The following values of formation energy, density and mean nearest-neighbour distance for 9 crystals that contain nickel are calculated, not measured. The calculations used PBE as implemented in the unnamed plane-wave code.

| crystal | structure | formation energy (eV/atom) | density (g/cm³) | mean nearest-neighbour distance (Å) |
|---|---|---|---|---|
| AlNi2O4 | spinel | -1.47 | 5.1 | 1.873 |
| Fe3NiPt2 | C2/m | -0.08 | 12.9 | 2.622 |
| CoNi3Si4 | Pm | -0.52 | 6.0 | 2.280 |
| Nb3Co2NiSi3 | P3m1 | -0.34 | 6.5 | 2.394 |
| FeNi3Pd3Pt | P-4m2 | -0.04 | 11.5 | 2.596 |
| TiNi2MoSi4 | P2/m | -0.40 | 5.8 | 2.415 |
| Cr2NiTe4 | C2/m | -0.16 | 7.0 | 2.691 |
| Co3NiO6 | R3 | -0.97 | 6.2 | 1.900 |
| In2Ni3Cu | P-6m2 | 0.01 | 9.0 | 2.549 |

The density ranges from 5.1 g/cm³ for AlNi2O4 to 12.9 g/cm³ for Fe3NiPt2. Where the density is higher, the formation energy is usually higher too, although the relation is not strict. Fe3NiPt2 and In2Ni3Cu run against this trend. The density of Fe3NiPt2 is higher (12.9 g/cm³ versus 9.0 g/cm³), while its formation energy is lower (-0.08 eV/atom versus 0.01 eV/atom). Splitting the table, the 3 crystals that contain silicon give a mean density of 6.1 g/cm³, while the others give 8.6 g/cm³.